Elastic constant C11 and lattice parameter a across crystals of space group Fm-3m

Here we give the elastic constant C11 and lattice parameter a for 8 crystals of space group Fm-3m. These are calculated values, obtained with MACE-MPA-0+D3(BJ) in MACE 0.3.16.

```
crystal	C11 (GPa)	a (Å)
Cs2PtI6	17	11.45
Ba2YbSbO6	199	8.49
Ba2LaSbO6	240	8.69
Ba2TiPbO6	241	8.31
Ba2SnPbO6	243	8.48
Ba2ZrPdO6	255	8.26
Ba2TiSnO6	279	8.14
BaZr2PbO6	308	8.42
```

The highest elastic constant C11 in the table, 308 GPa, is found for BaZr2PbO6. At the other end, Cs2PtI6 has the lowest elastic constant C11, 17 GPa. On the whole, the higher the elastic constant C11, the smaller the lattice parameter a. The trend has exceptions. BaZr2PbO6 has a higher elastic constant C11 than Ba2ZrPdO6 (308 GPa against 255 GPa), yet its lattice parameter a, 8.42 Å, is larger than that of Ba2ZrPdO6, 8.26 Å.